The following densities of states near the Fermi level of 9 crystals that contain palladium come from calculations I ran in GPAW with PBE. Before these calculations, I relaxed all structures with PBEsol. Unlike the other columns, the mean atomic mass is fixed by the formula.

| crystal | structure | DOS within 0.2 eV of the Fermi level (states/eV per atom) | mean atomic mass (u) |
|---|---|---|---|
| Pd2SiGe | Pmc2_1 | 0.276 | 78 |
| PdPtTe2Se2 | Pm | 0.419 | 119 |
| Pd4SiGe3 | Pm | 0.289 | 84 |
| GaPd2Sb | Pmn2_1 | 0.279 | 101 |
| PdSn | Pnma | 0.233 | 113 |
| Pd2B | I4/mcm | 0.392 | 75 |
| Ti2PdWSi4 | Pm | 0.647 | 62 |
| NiPd3Ge4 | Pm | 0.282 | 84 |
| NiPd2RuSi4 | Pm | 0.263 | 61 |

I see no clear relation between density of states near the Fermi level and mean atomic mass in this table.